We calculated the bulk modulus and shear modulus of 17 crystals that contain carbon with PET-MAD-S 1.6, using UPET. The results are given in the table.

<table>
<tr><th>crystal</th><th>structure</th><th>bulk modulus (GPa)</th><th>shear modulus (GPa)</th></tr>
<tr><td>Ta5AlC6</td><td>Pmmm</td><td>273.70</td><td>173.33</td></tr>
<tr><td>ZrNb4C2N3</td><td>R3m</td><td>263.08</td><td>117.38</td></tr>
<tr><td>Ti3Ta2CN4</td><td>Cm</td><td>250.26</td><td>162.67</td></tr>
<tr><td>Ta2NbC3</td><td>Immm</td><td>244.03</td><td>137.79</td></tr>
<tr><td>TaNbVC3</td><td>P-3m1</td><td>243.46</td><td>156.33</td></tr>
<tr><td>TaNb2C3</td><td>P-6m2</td><td>243.37</td><td>112.30</td></tr>
<tr><td>Zr3CN2</td><td>Immm</td><td>214.98</td><td>154.91</td></tr>
<tr><td>TaSiC2</td><td>R3m</td><td>207.09</td><td>107.16</td></tr>
<tr><td>ScTaC2</td><td>P6_3/mmc</td><td>202.62</td><td>115.76</td></tr>
<tr><td>HfSiC2</td><td>P-4m2</td><td>170.35</td><td>61.87</td></tr>
<tr><td>Si5Ge2C3</td><td>Imm2</td><td>140.46</td><td>97.38</td></tr>
<tr><td>Ga5In3C6</td><td>Pm</td><td>109.29</td><td>55.48</td></tr>
<tr><td>ZrSi5Ge4C2</td><td>Pm</td><td>91.63</td><td>46.37</td></tr>
<tr><td>Mg2C</td><td>antifluorite</td><td>91.17</td><td>74.11</td></tr>
<tr><td>MgGeCS</td><td>Pmm2</td><td>90.51</td><td>47.01</td></tr>
<tr><td>Mg3GaC</td><td>Pm-3m</td><td>72.13</td><td>37.91</td></tr>
<tr><td>BaPd2TeC</td><td>P4mm</td><td>64.28</td><td>24.25</td></tr>
</table>

Crystals with a higher bulk modulus mostly have a higher shear modulus as well. Compare ZrNb4C2N3 and TaNbVC3. The bulk modulus is 263.08 GPa for ZrNb4C2N3 and 243.46 GPa for TaNbVC3. The shear modulus of ZrNb4C2N3, 117.38 GPa, is nevertheless lower than that of TaNbVC3, 156.33 GPa. Ga5In3C6 and Mg2C likewise depart from the trend. Of the two, Ga5In3C6 has the higher bulk modulus (109.29 GPa and 91.17 GPa). The shear modulus of Ga5In3C6 (55.48 GPa) is nonetheless lower than that of Mg2C (74.11 GPa). Averaged over the 7 crystals that contain tantalum, the shear modulus is 137.91 GPa. The other crystals average 71.67 GPa.

The calculations say nothing about whether each of these crystals can be made. Some are known only on paper.